## Crystals of space group I-4m2 that contain nitrogen: mean nearest-neighbour distance, Poisson's ratio, entropy at 298 K and estimated Vickers hardness

Here we compare 7 crystals of space group I-4m2 that contain nitrogen by their mean nearest-neighbour distance, Poisson's ratio, entropy at 298 K and estimated Vickers hardness. Every value comes from a PBEsol calculation in VASP.

```
crystal	mean nearest-neighbour distance (Å)	Poisson's ratio	entropy at 298 K (J/(K·mol of atoms))	estimated Vickers hardness (GPa)
In3As2N	2.430	0.33	34.96	4.20
Al2InAs2N	2.254	0.32	27.69	5.33
In3P2N	2.378	0.32	29.98	5.18
Ga3AsN2	2.067	0.31	23.85	8.52
Al3PN2	2.000	0.29	15.05	10.71
Ga3P2N	2.186	0.26	24.04	9.18
Al2GaN3	1.903	0.26	12.35	17.26
```

Ordered by mean nearest-neighbour distance, the crystals fall in exactly the same sequence as when ordered by entropy at 298 K, without a single exception. The largest mean nearest-neighbour distance belongs to In3As2N (2.430 Å) and the smallest to Al2GaN3 (1.903 Å).